## Calculated formation energy and volume per atom for crystals of two elements

The table below lists the formation energy and volume per atom of 12 crystals of two elements, all calculated with r2SCAN in GPAW 26.7.0.

| crystal | formation energy (eV/atom) | volume per atom (Å³) |
|---|---|---|
| Ge2B13 (R-3m) | 0.3450 | 9.3 |
| Li3La (Fm-3m) | 0.1872 | 26.7 |
| LiCu5 (P6/mmm) | 0.0492 | 13.6 |
| V7Cu (I4/mmm) | 0.0430 | 13.2 |
| PdSn4 (Ccce) | -0.1453 | 24.1 |
| Nb3Ge (Pm-3n) | -0.3366 | 17.0 |
| RuP4 (P2_1/c) | -0.5075 | 15.5 |
| Rh2P (antifluorite) | -0.8012 | 14.1 |
| TiPt (CsCl type) | -0.8254 | 15.8 |
| ZrPt (Cmcm) | -1.2016 | 19.2 |
| TiN (zinc blende) | -1.6141 | 12.0 |
| HfO2 (P2_1/c) | -3.7992 | 11.5 |

No crystal in the table exceeds Li3La in volume per atom (26.7 Å³), and none falls below Ge2B13 (9.3 Å³). We looked for a link between the formation energy and the volume per atom in this table and found none that is clear.